**Table of mean nearest-neighbour distance and surface energy for films with (001) faces that contain sodium**

Listed below are 7 films with (001) faces that contain sodium. Their mean nearest-neighbour distance and surface energy were calculated in UPET with PET-OMAD-S.

```json
[
  {"crystal": "NaIn(001)", "crystal structure": "Fd-3m", "film": "5.6 Å", "mean nearest-neighbour distance (Å)": 3.1891, "surface energy (J/m²)": 0.46},
  {"crystal": "Na4SnS4(001)", "crystal structure": "P-42_1c", "film": "10.5 Å", "mean nearest-neighbour distance (Å)": 2.5724, "surface energy (J/m²)": 0.38},
  {"crystal": "NaMgAs(001)", "crystal structure": "P4/nmm", "film": "14.2 Å", "mean nearest-neighbour distance (Å)": 2.8239, "surface energy (J/m²)": 0.26},
  {"crystal": "Na(001)", "crystal structure": "Pm-3n", "film": "14.1 Å", "mean nearest-neighbour distance (Å)": 3.3998, "surface energy (J/m²)": 0.22},
  {"crystal": "NaYBi(001)", "crystal structure": "I4/mmm", "film": "8.3 Å", "mean nearest-neighbour distance (Å)": 3.2913, "surface energy (J/m²)": 0.20},
  {"crystal": "NaReO4(001)", "crystal structure": "I4_1/a", "film": "11.5 Å", "mean nearest-neighbour distance (Å)": 1.8600, "surface energy (J/m²)": 0.19},
  {"crystal": "NaCl(001)", "crystal structure": "rock salt", "film": "14.0 Å", "mean nearest-neighbour distance (Å)": 2.7837, "surface energy (J/m²)": 0.17}
]
```

Between surface energy and mean nearest-neighbour distance there is no clear trend in these data.